# Point defects in crystals that contain magnesium and their maximum gap near the Fermi level and defect formation energy

Calculations with r2SCAN, carried out in VASP, yielded the maximum gap near the Fermi level and defect formation energy of the 14 point defects in crystals that contain magnesium shown in the table.

| crystal | crystal structure | defect | max. gap near the Fermi level (eV) | defect formation energy (eV) |
|---|---|---|---|---|
| MgCuP | Pnma | Cu vacancy, cell of 23 atoms | 0.37 | 0.339 |
| MgSn2Pb2Se5 | Imm2 | Se vacancy (next to 4 Pb and 2 Sn), cell of 29 atoms | 0.53 | 2.231 |
| MgZn6Te2Se5 | R3m | Te vacancy (next to 4 Zn), cell of 41 atoms | 0.71 | 3.064 |
| Ca2Mg4Bi3As | P3m1 | Mg-on-Ca antisite (6-fold site), cell of 30 atoms | 0.82 | 2.025 |
| Mg3Cd3Te2S4 | Pm | S vacancy (next to 3 Cd and 1 Mg), cell of 23 atoms | 0.98 | 3.110 |
| MgS | P3m1 | S-on-Mg antisite (site 7 of 8), cell of 64 atoms | 1.19 | 8.928 |
| Mg2ZnHgO4 | Amm2 | Zn-on-Hg antisite, cell of 32 atoms | 1.26 | -3.009 |
| MgCdSe2 | R3m | Se-on-Mg antisite, cell of 28 atoms | 1.54 | 4.599 |
| MgZn4Te5 | R3m | Te vacancy (site 4 of 5), cell of 29 atoms | 1.85 | 3.317 |
| MgZnSe2 | P3m1 | Zn vacancy (site 3 of 3), cell of 35 atoms | 1.96 | 4.098 |
| Ba3MgTaNbO9 | P3m1 | Ba interstitial, cell of 31 atoms | 2.02 | 8.455 |
| Mg4CdSe5 | R3m | Cd-on-Mg antisite (site 3 of 4), cell of 30 atoms | 2.21 | 1.435 |
| Mg2ZnCdO4 | Pmm2 | O vacancy (site 2 of 4), cell of 31 atoms | 2.39 | 5.528 |
| MgSe2O5 | Pbcn | Mg interstitial, cell of 33 atoms | 3.02 | -1.755 |

Values of maximum gap near the Fermi level extend from 0.37 eV, calculated for the Cu vacancy in MgCuP, up to 3.02 eV, calculated for the Mg interstitial in MgSe2O5. No consistent connection is found here between defect formation energy and maximum gap near the Fermi level. Averaged over the 4 crystals that contain oxygen, the maximum gap near the Fermi level is 2.17 eV, compared with 1.22 eV for the rest of the table. Neutral defects are assumed throughout, and their energies are referred to the pure elements, with which atoms are exchanged.